The table below lists the mean nearest-neighbour distance and density of 12 crystals that contain cobalt, as calculated with MS2 in VASP 6.6.1. The mean atomic mass is not a result of the calculations but follows directly from the chemical formula.

| crystal | mean nearest-neighbour distance (Å) | density (g/cm³) | mean atomic mass (u) |
|---|---|---|---|
| CoGe (P2_13) | 2.36 | 9.187 | 66 |
| Ta4CoNi3Si4 (Pm) | 2.38 | 11.355 | 89 |
| Nb6CoCu (Pm-3) | 2.60 | 8.605 | 85 |
| NbCo (WC type) | 2.67 | 8.671 | 76 |
| CoNi2IrSi8 (P2/m) | 2.32 | 6.115 | 49 |
| CoNi2RuSi8 (P2/m) | 2.32 | 5.233 | 42 |
| Ti4CoNi3Si4 (Pm) | 2.37 | 5.818 | 45 |
| CoNi2WSi8 (P2/m) | 2.33 | 5.911 | 49 |
| CoCu2SnS4 (Fmm2) | 2.30 | 4.649 | 54 |
| Zr4CoNi3Si4 (Pm) | 2.45 | 6.730 | 59 |
| Al2CoCu (I4/mmm) | 2.46 | 6.126 | 44 |
| Co3Ni2Si10 (Immm) | 2.28 | 5.046 | 38 |

As a rule, though not without exceptions, the mean nearest-neighbour distance is larger for those crystals whose density is higher. Exceptions do occur. For CoGe, a density of 9.187 g/cm³ is found together with a mean nearest-neighbour distance of 2.36 Å, and for Al2CoCu, a density of 6.126 g/cm³ together with a mean nearest-neighbour distance of 2.46 Å. Thus CoGe has the higher density, but its mean nearest-neighbour distance is smaller. The same is observed for Ta4CoNi3Si4 relative to Nb6CoCu: with 11.355 g/cm³ against 8.605 g/cm³, the density of Ta4CoNi3Si4 is higher, and yet its mean nearest-neighbour distance is smaller, at 2.38 Å compared with 2.60 Å.